I ran WC calculations in Quantum ESPRESSO for 8 crystals that contain iodine and collected their band gaps in the table below. I did not relax the structures in this step. They had been relaxed with PBEsol beforehand. I derived the mean atomic mass from each formula. It is not an output of the calculations.

| crystal | structure | mean atomic mass (u) | band gap (eV) |
|---|---|---|---|
| CsKAgBiI6 | F-43m | 125 | 0.560 |
| Ca2MgZnI2N2 | Cmm2 | 56 | 0.645 |
| Ca2MgCdI2N2 | Cmm2 | 62 | 0.650 |
| In2IBr | Amm2 | 109 | 0.675 |
| Ca2MgHgI2N2 | Cmm2 | 73 | 0.830 |
| Cs2ZrI6 | Fm-3m | 124 | 1.633 |
| Li2AgI3 | Cmc2_1 | 84 | 2.990 |
| LiI | wurtzite | 67 | 4.302 |

No crystal in the table exceeds LiI in band gap (4.302 eV), and none falls below CsKAgBiI6 (0.560 eV). Knowing the mean atomic mass of a crystal in this set tells me little about its band gap. Averaged over the 3 crystals that contain calcium, the band gap is 0.708 eV, against 2.032 eV for the rest.